### Band gap, longitudinal speed of sound and shear modulus for a set of crystals that contain oxygen

For this part of the work we calculated the band gap, longitudinal speed of sound and shear modulus of 8 crystals that contain oxygen, using PBEsol as implemented in SIESTA, and the results are collected in the table below. We list the mean atomic mass only for reference, since it follows from the chemical formula and not from the calculations.

```
crystal     structure  band gap (eV)  longitudinal speed of sound (km/s)  shear modulus (GPa)  mean atomic mass (u)
InAgO            C2/c           0.00                                3.15                 8.59                    80
MgZn3Cd2O6       P31m           0.70                                5.22                25.98                    45
Si2GeO6            C2           4.48                                5.09                30.56                    25
Zn4WO7          F-43m           2.72                                5.96                36.85                    46
MoO3             Cmcm           1.01                                7.05                61.75                    36
MgZnGa4O8       F-43m           2.76                                7.21                80.14                    35
Ba2ZrHfO6      P4/mmm           3.23                                6.44               103.99                    64
Mg3ZnO4         Pm-3m           2.28                                8.26               112.10                    25
```

The highest shear modulus in the table belongs to Mg3ZnO4 (112.10 GPa), and the lowest to InAgO (8.59 GPa). There is a general tendency for the shear modulus to be higher where the longitudinal speed of sound is higher, even if not every crystal follows it. Against this trend, MgZn3Cd2O6 combines a higher longitudinal speed of sound than Si2GeO6 (5.22 km/s versus 5.09 km/s) with a shear modulus that is lower (25.98 GPa versus 30.56 GPa).